Poisson's ratio and maximum zone-centre phonon frequency without LO shift for crystals that contain copper

I calculated the Poisson's ratio and maximum zone-centre phonon frequency without LO shift of 19 crystals that contain copper with PET-OMAD-S, using UPET 0.3.1, and put the results in the table below.

| crystal | structure | Poisson's ratio | max. phonon at Γ, no LO shift (cm⁻¹) |
|---|---|---|---|
| KCuTe | P6_3/mmc | 0.2397 | 186.71 |
| Cs2Cu2Br3Cl3 | Fmm2 | 0.2609 | 363.69 |
| AlCoCu2 | P4/mmm | 0.2957 | 326.52 |
| LiCu2Si | Heusler | 0.3003 | 440.01 |
| MgCuS2 | C2/m | 0.3075 | 317.32 |
| Cu2HgI4 | P-42m | 0.3143 | 150.58 |
| Al3Cu2Ag | P2/m | 0.3232 | 319.68 |
| CuAsN2 | I-42d | 0.3262 | 694.36 |
| TiAlCu2 | Heusler | 0.3301 | 281.62 |
| AlCuS2 | I-42d | 0.3326 | 431.03 |
| Cu2HgGeTe4 | I-42m | 0.3422 | 215.84 |
| CuI | wurtzite | 0.3544 | 156.45 |
| CuRu | WC type | 0.3559 | 257.30 |
| MgCu3 | R-3m | 0.3622 | 288.66 |
| TiCu | R-3m | 0.3807 | 233.98 |
| GaCuRu | I4mm | 0.3826 | 230.76 |
| Cu6RhIr | P-6m2 | 0.3870 | 263.88 |
| Cu2TeS | P3m1 | 0.4330 | 343.94 |
| Cu2NCl | C2 | 0.4429 | 573.16 |

I can't see any clear relation between the Poisson's ratio and the maximum zone-centre phonon frequency without LO shift in this table. I find almost equal Poisson's ratio values for CuAsN2 and AlCuS2, 0.3262 and 0.3326, but a clear gap in the maximum zone-centre phonon frequency without LO shift, 694.36 cm⁻¹ against 431.03 cm⁻¹. The Poisson's ratio ranges from 0.2397 for KCuTe up to 0.4429 for Cu2NCl.